Calculated values of maximum atomic spin moment and maximum gap near the Fermi level for 9 lithium interstitials follow. Method: PBE. Program: Quantum ESPRESSO.

```json
[
  {"crystal": "LiPF6", "crystal structure": "R-3", "defect": "Li interstitial, +3% biaxial strain in the (0001) plane, cell of 33 atoms", "max. spin moment of an atom (μB)": 0.19, "max. gap near the Fermi level (eV)": 3.909},
  {"crystal": "ZrTi3O8", "crystal structure": "P1", "defect": "Li interstitial, cell of 25 atoms", "max. spin moment of an atom (μB)": 0.20, "max. gap near the Fermi level (eV)": 2.546},
  {"crystal": "Zr2HfTiO8", "crystal structure": "Pm", "defect": "Li interstitial, cell of 25 atoms", "max. spin moment of an atom (μB)": 0.51, "max. gap near the Fermi level (eV)": 3.286},
  {"crystal": "YAlO3", "crystal structure": "R3", "defect": "Li interstitial, cell of 41 atoms", "max. spin moment of an atom (μB)": 0.08, "max. gap near the Fermi level (eV)": 3.654},
  {"crystal": "Cr3FeO6", "crystal structure": "R3", "defect": "Li interstitial, cell of 41 atoms", "max. spin moment of an atom (μB)": 3.47, "max. gap near the Fermi level (eV)": 0.439},
  {"crystal": "Si3GeO8", "crystal structure": "C2", "defect": "Li interstitial, cell of 25 atoms", "max. spin moment of an atom (μB)": 0.15, "max. gap near the Fermi level (eV)": 3.026},
  {"crystal": "LiCrSeS", "crystal structure": "R3m", "defect": "Li interstitial, cell of 29 atoms", "max. spin moment of an atom (μB)": 2.88, "max. gap near the Fermi level (eV)": 0.813},
  {"crystal": "ZrHf2TiO8", "crystal structure": "Cmm2", "defect": "Li interstitial, cell of 25 atoms", "max. spin moment of an atom (μB)": 0.33, "max. gap near the Fermi level (eV)": 2.792},
  {"crystal": "LiO", "crystal structure": "P6_3/mmc", "defect": "Li interstitial, cell of 33 atoms", "max. spin moment of an atom (μB)": 0.35, "max. gap near the Fermi level (eV)": 1.198}
]
```

A larger maximum gap near the Fermi level mostly goes with a smaller maximum atomic spin moment in this table. The Li interstitial in Zr2HfTiO8 runs against this: its maximum gap near the Fermi level is larger than that of the Li interstitial in ZrTi3O8 (3.286 eV against 2.546 eV), yet its maximum atomic spin moment is larger (0.51 μB against 0.20 μB). Range of the maximum gap near the Fermi level: from 0.439 eV for the Li interstitial in Cr3FeO6 to 3.909 eV for the Li interstitial in LiPF6.